Table of volume per atom, maximum zone-centre phonon frequency without LO shift, minimum direct gap and minimum optical phonon frequency for crystals of space group P4/nmm

The table below lists the volume per atom, maximum zone-centre phonon frequency without LO shift, minimum direct gap and minimum optical phonon frequency of 9 crystals of space group P4/nmm, all calculated with LDA in SIESTA 5.4.2.

| crystal | volume per atom (Å³) | max. phonon at Γ, no LO shift (cm⁻¹) | minimum direct gap (eV) | min. optical phonon at Γ (cm⁻¹) |
|---|---|---|---|---|
| CuI | 24.44 | 182.09 | 1.746 | 48.29 |
| Pb2SeS | 26.84 | 190.23 | 0.199 | 29.56 |
| NaZnAs | 18.93 | 247.95 | 0.567 | 73.43 |
| PbClF | 19.31 | 307.00 | 3.220 | 57.24 |
| CsLiSe | 26.59 | 372.39 | 2.431 | 59.58 |
| NaLiSe | 20.73 | 395.58 | 2.596 | 107.22 |
| ZrSO | 13.25 | 584.82 | 0.531 | 175.47 |
| MgO | 15.05 | 681.00 | 1.726 | −152.81 |
| WO3 | 13.61 | 1069.94 | 0.394 | −143.88 |

- As a rule, though not without exceptions, the crystals whose maximum zone-centre phonon frequency without LO shift is higher are those whose volume per atom is smaller.
- A case that does not fit is that of CsLiSe and NaZnAs. The maximum zone-centre phonon frequency without LO shift is 372.39 cm⁻¹ for CsLiSe and 247.95 cm⁻¹ for NaZnAs, and the volume per atom is 26.59 Å³ and 18.93 Å³, so the crystal with the higher maximum zone-centre phonon frequency without LO shift here has the larger volume per atom.
- In this set, Pb2SeS stands at the top in volume per atom, with 26.84 Å³, and ZrSO at the bottom, with 13.25 Å³.
- Grouping the table shows a difference in volume per atom: a mean of 13.97 Å³ for the 3 crystals that contain oxygen, and 22.81 Å³ for the rest.

In the table of phonon frequencies, a negative value stands for an imaginary frequency. An imaginary frequency means that the structure is not stable in this form.